Table of elastic constant C12 and volume per atom for crystals of space group P4/mmm

We calculate the elastic constant C12 and volume per atom of 17 crystals of space group P4/mmm with EAM in LAMMPS 22 Jul 2025, and the table below gives the results.

```
crystal    C12 (GPa)  volume per atom (Å³)
Fe5Ni2Pt3        129                  12.1
NiAg              80                  14.5
Ti4NiCu5         114                  14.1
TiFePd6          151                  14.8
Au6PdPt          163                  16.4
FeAuPd6          171                  14.6
Fe4Co3Pd         167                  11.8
FeCo6Pt          151                  11.5
TiAg3             60                  17.4
NiAu2Pd          120                  14.9
Fe6AuPt          134                  12.4
Fe2Co5Ni          71                  11.2
AlAg              60                  16.8
Co7Pd6Pt         120                  13.1
Fe8Co7Pd         169                  11.6
PdPt             199                  14.7
Fe2Ni9Pt         150                  11.2
```

The volume per atom does not follow the elastic constant C12 in any clear way in this set. Among the crystals that contain silver, 3 in all, the mean volume per atom is 16.2 Å³. For the rest it is 13.2 Å³.